Using GPAW at the WC level, we calculated the volume per atom and lattice parameter c of 7 crystals of space group I-4 that contain oxygen. The results are tabulated below.

```
crystal,volume per atom (Å³),c (Å)
SnSiO4,17.9,7.7507
GaPO4,15.3,7.4652
AlPO4,15.8,7.4370
BSbO4,13.2,6.9583
BAsO4,11.6,6.8082
BPO4,10.7,6.6787
BNO4,8.0,6.0034
```

On the whole, the lattice parameter c tends to rise with the volume per atom. For AlPO4 and GaPO4 the pattern is reversed: AlPO4 has the larger volume per atom (15.8 Å³ vs 15.3 Å³) but the smaller lattice parameter c (7.4370 Å vs 7.4652 Å). At 17.9 Å³, the volume per atom of SnSiO4 is the largest in the set. At the other end, BNO4 has a volume per atom of 8.0 Å³. In the series BNO4 8.0 Å³, BPO4 10.7 Å³, BAsO4 11.6 Å³, BSbO4 13.2 Å³, where only one element changes down a group, the volume per atom rises at every step. Averaged over the 4 crystals that contain boron, the volume per atom is 10.9 Å³. The remaining crystals average 16.3 Å³.